The table below gives the change in volume per atom and distance to the site's neighbours of 10 point defects in crystals that contain silicon, all calculated with PBE in GPAW.

| crystal | crystal structure | defect | change in volume (%) | mean distance to neighbours (Å) |
|---|---|---|---|---|
| Si5Ge3 | Cm | 16.7% Bi | 4.4 | 2.6969 |
| SnGeSiC | R3m | P-doped, cell of 28 atoms | 3.9 | 2.2649 |
| Si3Ge4Sn | Amm2 | Bi-doped, cell of 32 atoms | 2.9 | 2.7534 |
| Si7Ge | R3 | Bi-doped, cell of 32 atoms | 2.0 | 2.7160 |
| SiGeO4 | Cmmm | Fe-doped, cell of 24 atoms | 1.6 | 1.8912 |
| Cr3Si | Pm-3n | Ga-doped, cell of 32 atoms | 0.7 | 2.5584 |
| SiSn | Pmma | 12.5% Ga | 0.7 | 2.5308 |
| Ca3SiO | Imma | 8.33% In | 0.6 | 2.6976 |
| ZrSiS | P4/nmm | Cl-doped, cell of 24 atoms | 0.5 | 2.7672 |
| Ti2TaSi3C6 | P3m1 | 16.7% N | -1.3 | 1.9907 |

Of the crystals in the table, Cl-doped ZrSiS has the largest distance to the site's neighbours, 2.7672 Å, and Fe-doped SiGeO4 the smallest distance to the site's neighbours, 1.8912 Å. The distance to the site's neighbours does not follow the change in volume per atom in any clear way in this set.